# Calculated static permittivity and electronic permittivity for crystals that contain hydrogen

What follows is a table of static permittivity and electronic permittivity for 13 crystals that contain hydrogen, all of it calculated with PBEsol in VASP.

| crystal | structure | static relative permittivity | electronic relative permittivity |
|---|---|---|---|
| Mg2OsH6 | Fm-3m | 16.2 | 5.2 |
| CdHF | half-Heusler | 20.1 | 5.2 |
| CsRb3H4 | Pm-3m | 9.8 | 3.0 |
| MgH2 | Pbcn | 11.6 | 4.2 |
| MgH2 | Pa-3 | 33.3 | 4.8 |
| Ba2OsH6 | Fm-3m | 11.2 | 4.6 |
| ScHO2 | Pmn2_1 | 16.0 | 4.2 |
| LaH2F | P6/mmm | 15.3 | 4.0 |
| CsKB6H6 | F-43m | 6.3 | 2.9 |
| K2PtH6 | Fm-3m | 5.7 | 2.9 |
| InH3O3 | P6_3/m | 6.6 | 3.3 |
| Na2AlH4ClO4 | P4/nmm | 5.7 | 2.4 |
| CsSrH3 | cubic perovskite | 18.2 | 3.4 |

The 3 crystals that contain magnesium average 4.7 in electronic permittivity. The remaining ones average 3.6. I see a general tendency for the electronic permittivity to be higher when the static permittivity is higher. It is a tendency, not a law. The tendency does not hold for CsSrH3 compared with Ba2OsH6. Although the static permittivity of CsSrH3 is higher (18.2 against 11.2), its electronic permittivity, 3.4, is lower than the 4.6 of Ba2OsH6.